For 6 crystals of four elements, the mean nearest-neighbour distance and minimum direct gap were computed with PBEsol using VASP, and the results are given in the table.

| crystal | mean nearest-neighbour distance (Å) | minimum direct gap (eV) |
|---|---|---|
| Cs4ZnAsP (R3m) | 3.0091 | 1.2 |
| Al4Ga2As5P (Cm) | 2.4247 | 1.0 |
| CsKPtF6 (F-43m) | 2.2037 | 2.7 |
| ZrSnPb2O6 (R3m) | 2.1151 | 3.0 |
| Ba2LaPO6 (Fm-3m) | 2.0398 | 4.1 |
| YScH6O6 (P-6) | 1.1690 | 4.0 |

In most cases, a crystal with a larger minimum direct gap than another has the smaller mean nearest-neighbour distance of the two. Against this tendency, the mean nearest-neighbour distance of Cs4ZnAsP is larger than that of Al4Ga2As5P, 3.0091 Å as opposed to 2.4247 Å, even though Cs4ZnAsP has the larger minimum direct gap of the two (1.2 eV as opposed to 1.0 eV). Values of the mean nearest-neighbour distance extend from 3.0091 Å in the case of Cs4ZnAsP to 1.1690 Å in the case of YScH6O6.